Below are maximum shift of a host atom and outward shift of the neighbours for 11 germanium vacancies. All numbers come from our own LDA calculations in CP2K.

```json
[
  {"crystal": "GeSnO2", "crystal structure": "P4/nmm", "defect": "Ge vacancy, cell of 31 atoms", "max. shift of a host atom (Å)": 0.239, "mean outward shift of neighbours (Å)": 0.235},
  {"crystal": "Si3Ge5", "crystal structure": "P3m1", "defect": "Ge vacancy (site 5 of 5), cell of 31 atoms", "max. shift of a host atom (Å)": 0.308, "mean outward shift of neighbours (Å)": -0.181},
  {"crystal": "Ge4Se3S", "crystal structure": "–", "defect": "Ge vacancy (next to 2 S and 3 Se), sheet, cell of 31 atoms", "max. shift of a host atom (Å)": 0.333, "mean outward shift of neighbours (Å)": 0.077},
  {"crystal": "SiGe", "crystal structure": "Ama2", "defect": "Ge vacancy (next to 3 Ge and 1 Si), cell of 31 atoms", "max. shift of a host atom (Å)": 0.407, "mean outward shift of neighbours (Å)": -0.331},
  {"crystal": "SiGe5", "crystal structure": "Imm2", "defect": "Ge vacancy (next to 4 Ge), cell of 29 atoms", "max. shift of a host atom (Å)": 0.407, "mean outward shift of neighbours (Å)": -0.318},
  {"crystal": "Si5Ge3", "crystal structure": "P3m1", "defect": "Ge vacancy (site 2 of 3), cell of 31 atoms", "max. shift of a host atom (Å)": 0.411, "mean outward shift of neighbours (Å)": -0.177},
  {"crystal": "Si2GeSnC2", "crystal structure": "Cm", "defect": "Ge vacancy, cell of 35 atoms", "max. shift of a host atom (Å)": 0.420, "mean outward shift of neighbours (Å)": -0.230},
  {"crystal": "Ge", "crystal structure": "P6_3/mmc", "defect": "Ge vacancy, +1.2% biaxial strain in the (0001) plane, cell of 35 atoms", "max. shift of a host atom (Å)": 0.456, "mean outward shift of neighbours (Å)": -0.219},
  {"crystal": "Si3Ge", "crystal structure": "Pmn2_1", "defect": "Ge vacancy, cell of 31 atoms", "max. shift of a host atom (Å)": 0.514, "mean outward shift of neighbours (Å)": -0.350},
  {"crystal": "Si7Ge3", "crystal structure": "C2", "defect": "Ge vacancy (site 2 of 2), cell of 39 atoms", "max. shift of a host atom (Å)": 0.515, "mean outward shift of neighbours (Å)": -0.392},
  {"crystal": "SiGe3", "crystal structure": "P3m1", "defect": "Ge vacancy (site 5 of 6), cell of 31 atoms", "max. shift of a host atom (Å)": 2.306, "mean outward shift of neighbours (Å)": -0.604}
]
```

Among these crystals, the Ge vacancy in GeSnO2 shows the largest outward shift of the neighbours (0.235 Å), while the Ge vacancy in SiGe3 shows the smallest (-0.604 Å). We see a general tendency for a larger outward shift of the neighbours to go with a smaller maximum shift of a host atom. Not every pair follows the pattern. For the Ge vacancy in Ge and the Ge vacancy in SiGe, the outward shifts of the neighbours are -0.219 Å and -0.331 Å, so the Ge vacancy in Ge has the larger outward shift of the neighbours, yet the maximum shifts of a host atom are 0.456 Å and 0.407 Å, and the maximum shift of a host atom of the Ge vacancy in Ge is the larger one.